Films with (110) faces: electron affinity, ionisation energy and minimum direct gap

This table holds calculated electron affinity, ionisation energy and minimum direct gap for 10 films with (110) faces. The method was PBEsol, and the program was CP2K. Relaxation of the structures was done earlier, with PBE.

| crystal | crystal structure | film | electron affinity (eV) | ionisation energy (eV) | minimum direct gap (eV) |
|---|---|---|---|---|---|
| CsH(110) | CsCl type | 5.4 Å | 0.57 | 2.821 | 2.684 |
| AgBiO2(110) | Pmc2_1 | 10.6 Å | 2.87 | 4.339 | 1.638 |
| SiO2(110) | C222_1 | 4.4 Å | 3.05 | 8.359 | 5.308 |
| LiInTe2(110) | I-42d | 9.2 Å | 3.93 | 5.549 | 1.614 |
| BN(110) | zinc blende | 7.7 Å | 4.25 | 6.590 | 2.975 |
| In2AsP(110) | I-42d | 12.9 Å | 4.28 | 4.961 | 0.679 |
| MgZnCd2S2O2(110) | Amm2 | 8.7 Å | 4.43 | 5.595 | 1.169 |
| InAlN2(110) | I-42d | 10.1 Å | 4.47 | 5.377 | 1.093 |
| InP(110) | zinc blende | 6.3 Å | 4.71 | 5.375 | 1.060 |
| AgIO4(110) | I-42m | 3.7 Å | 5.95 | 7.161 | 1.511 |

- A larger electron affinity tends to go with a smaller minimum direct gap, with some exceptions.
- An exception is AgIO4(110). Its electron affinity, 5.95 eV, is larger than that of In2AsP(110), 4.28 eV, but its minimum direct gap, 1.511 eV, is larger than the 0.679 eV of In2AsP(110).
- Minimum direct gap values of 5.308 eV for SiO2(110) and 2.684 eV for CsH(110) give another exception: the minimum direct gap of SiO2(110) is larger, although its electron affinity is larger (3.05 eV against 0.57 eV).
- Averaged over the 4 crystals that contain indium, the minimum direct gap is 1.111 eV, against 2.547 eV for the rest.
- BN(110) and In2AsP(110) match in electron affinity (4.25 eV against 4.28 eV) but not in minimum direct gap (2.975 eV against 0.679 eV).
- The largest minimum direct gap is that of SiO2(110), at 5.308 eV, and the smallest is that of In2AsP(110), at 0.679 eV.